We worked through 8 crystals of space group P2/m that contain molybdenum in UPET, computing the density, mean nearest-neighbour distance and formation energy of each with PET-MAD-S 1.6, and the results went into the table below.

\begin{tabular}{lrrr}
\hline
crystal & density (g/cm³) & mean nearest-neighbour distance (Å) & formation energy (eV/atom) \\
\hline
ZrMo3N4 & 8.55 & 2.187 & -0.78 \\
WMo7 & 11.20 & 2.735 & 0.00 \\
TiTaMo2 & 10.67 & 2.726 & -0.10 \\
AgMo3 & 10.27 & 2.628 & 0.45 \\
Ta2WMoCN & 14.32 & 2.132 & -0.51 \\
VW2MoSi8 & 7.81 & 2.552 & -0.38 \\
Ta3Mo & 15.19 & 2.794 & -0.07 \\
HfMo3N4 & 10.37 & 2.190 & -0.79 \\
\hline
\end{tabular}

Of all the crystals, Ta3Mo had the largest mean nearest-neighbour distance, 2.794 Å, and Ta2WMoCN had the smallest mean nearest-neighbour distance, 2.132 Å. As a tendency rather than a strict rule, the crystals with the higher formation energies also had the larger mean nearest-neighbour distances. One exception was AgMo3 against Ta3Mo. AgMo3 had the higher formation energy (0.45 eV/atom against -0.07 eV/atom), yet its mean nearest-neighbour distance was smaller, 2.628 Å against 2.794 Å.